### Computed electron affinity and band gap of selected sheets that contain selenium

This brief collects calculated values of electron affinity and band gap for 12 sheets that contain selenium. All calculations were done with r2SCAN in VASP 6.6.1. These calculations start from structures that had already been relaxed with r2SCAN+D3(BJ).

```
crystal             form  electron affinity (eV)  band gap (eV)
Ga2SeS      single layer                     3.5          2.702
Ga4TeSe3        2 layers                     3.7          1.703
InSe            4 layers                     4.0          1.669
GaIn2Se3        2 layers                     4.2          1.632
GaSe            3 layers                     3.8          1.471
Hf3SeS5         3 layers                     5.1          1.411
MoSe2           2 layers                     4.0          1.338
ZrHf2Se2S4      2 layers                     5.1          1.165
WMoSe2S2        3 layers                     4.1          1.139
Pt2Se3S         2 layers                     4.7          0.682
PtSe2           2 layers                     4.6          0.645
BiSbTe2Se       3 layers                     4.5          0.552
```

As a rule, the electron affinity is smaller where the band gap is larger, though the trend is not strict. One exception is Hf3SeS5. Its band gap of 1.411 eV is larger than the 0.552 eV of BiSbTe2Se, but its electron affinity, 5.1 eV, is larger than that of BiSbTe2Se, 4.5 eV. Of the crystals listed, 4 contain gallium. Their mean electron affinity is 3.8 eV, compared with 4.5 eV for the others.